**Volume per atom, Poisson's ratio and transverse speed of sound of crystals of space group Imm2 that contain arsenic**

This table holds volume per atom, Poisson's ratio and transverse speed of sound for 11 crystals of space group Imm2 that contain arsenic. The calculations used PET-OMat-S as implemented in UPET 0.3.1.

| crystal | volume per atom (Å³) | Poisson's ratio | transverse speed of sound (km/s) |
|---|---|---|---|
| NbVAsP | 15.779 | 0.2593 | 3.691 |
| AlGa4AsP4 | 21.400 | 0.2370 | 3.459 |
| TaVAsP | 15.667 | 0.2608 | 3.213 |
| Al3SbAs2 | 25.613 | 0.2536 | 3.054 |
| AlGa2SbAs2 | 25.815 | 0.2460 | 2.671 |
| Ga3SbAs2 | 25.781 | 0.2310 | 2.604 |
| In7As2P3N2 | 23.857 | 0.2926 | 2.424 |
| GaIn4As5 | 28.425 | 0.2723 | 2.258 |
| In3SbAsP | 30.731 | 0.2886 | 2.101 |
| In3SbAs2 | 31.838 | 0.2798 | 2.032 |
| LaYRh2As2 | 21.296 | 0.4022 | 1.720 |

Crystals with a higher transverse speed of sound mostly have a lower Poisson's ratio. Not all crystals follow this. NbVAsP has a higher transverse speed of sound than Ga3SbAs2, 3.691 km/s against 2.604 km/s. Its Poisson's ratio, 0.2593, is still higher than the 0.2310 of Ga3SbAs2. LaYRh2As2 has the highest Poisson's ratio, at 0.4022. Ga3SbAs2 has the lowest Poisson's ratio, at 0.2310.